Listed below are 7 crystals of two elements together with their volume per atom and density. The values come from PBE calculations performed in VASP. The mean atomic mass column follows from the formula of each crystal and is included for reference.

```
crystal     structure  mean atomic mass (u)  volume per atom (Å³)  density (g/cm³)
TaH         rock salt                  91.0                  10.0            15.05
Al5P            F-43m                  27.6                  17.2             2.67
Cd3Te5          Pm-3m                 121.9                  29.8             6.78
KSi2             Pcc2                  31.8                  32.6             1.62
Mn3Cr           Fm-3m                  54.2                  10.9             8.22
Ga2N      cubic Laves                  51.2                  17.2             4.93
Al2Cu    antifluorite                  39.2                  16.2             4.02
```

In general, the volume per atom falls as the density rises, though not in every case. A case that does not fit is the comparison of Cd3Te5 (density 6.78 g/cm³, volume per atom 29.8 Å³) with Al2Cu (density 4.02 g/cm³, volume per atom 16.2 Å³), where the higher density is accompanied by a larger volume per atom.

Density is mean atomic mass over volume per atom. For Cd3Te5, the mean atomic mass of 121.9 u exceeds the 39.2 u of Al2Cu by enough to make Cd3Te5 the denser of the two, even though each of its atoms occupies more volume. The volumes per atom range from 10.0 Å³ for TaH to 32.6 Å³ for KSi2.